**The densities of states near the Fermi level of crystals of space group C2/m that contain nitrogen**

For 8 crystals of space group C2/m that contain nitrogen, we calculated the densities of states near the Fermi level with PBE in CP2K, and the results are listed in the table. Before these calculations, the structures had been relaxed with PBEsol, which is not the method used for the values here. Do not confuse the mean atomic mass with the calculated values. It is taken from the formula.

```
crystal     DOS within 0.2 eV of the Fermi level (states/eV per atom)  mean atomic mass (u)
Zr5C2N3                                                         0.272                 52.22
Ta2Nb2CN3                                                       0.303                 75.22
TiTa2Nb2N5                                                      0.349                 66.56
Hf2Nb3C2N3                                                      0.364                 70.17
HfTi3N4                                                         0.404                 47.26
HfTi4N5                                                         0.404                 44.00
ZrTi3N4                                                         0.405                 36.36
Ti2NbVN4                                                        0.473                 36.95
```

Here density of states near the Fermi level and mean atomic mass tend to go in opposite directions: where the density of states near the Fermi level is higher, the mean atomic mass is mostly lower. A counterexample is Hf2Nb3C2N3, which has a higher density of states near the Fermi level than Zr5C2N3 (0.364 states/eV per atom against 0.272 states/eV per atom) and still a mean atomic mass that is higher (70.17 u against 52.22 u). The highest density of states near the Fermi level in the table belongs to Ti2NbVN4, at 0.473 states/eV per atom, and the lowest to Zr5C2N3, at 0.272 states/eV per atom.